The table below lists the band gap, ionisation energy and electron affinity of 8 films that contain oxygen, calculated with SCAN in VASP. The crystal structures were relaxed beforehand with a different method, r2SCAN.

| crystal | crystal structure | film | band gap (eV) | ionisation energy (eV) | electron affinity (eV) |
|---|---|---|---|---|---|
| GeO2(0001) | P3_221 | 5.7 Å | 2.5 | 8.46 | 5.930 |
| SiO2(110) | rutile | 14.8 Å | 4.6 | 8.28 | 3.628 |
| BiVO4(001) | I4_1/a | 11.6 Å | 2.4 | 7.54 | 5.110 |
| ZrHfTi2O8(010) | Imm2 | 10.1 Å | 2.1 | 7.44 | 5.342 |
| Ga2O3(0001) | R-3c | 9.0 Å | 3.4 | 7.07 | 3.669 |
| Al2O3(11-20) | R3m | 7.5 Å | 3.9 | 6.98 | 3.067 |
| ScInO3(0001) | R-3 | 19.1 Å | 3.4 | 6.43 | 2.991 |
| LaLuO3(11-20) | P3m1 | 3.7 Å | 3.3 | 4.70 | 1.389 |

Of all the crystals here, GeO2(0001) has the largest electron affinity (5.930 eV), while LaLuO3(11-20) has the smallest (1.389 eV). Crystals with a higher ionisation energy mostly have a larger electron affinity as well. Compare SiO2(110) and ZrHfTi2O8(010): the ionisation energy is higher for SiO2(110) (8.28 eV, against 7.44 eV), but the electron affinity is smaller (3.628 eV, against 5.342 eV).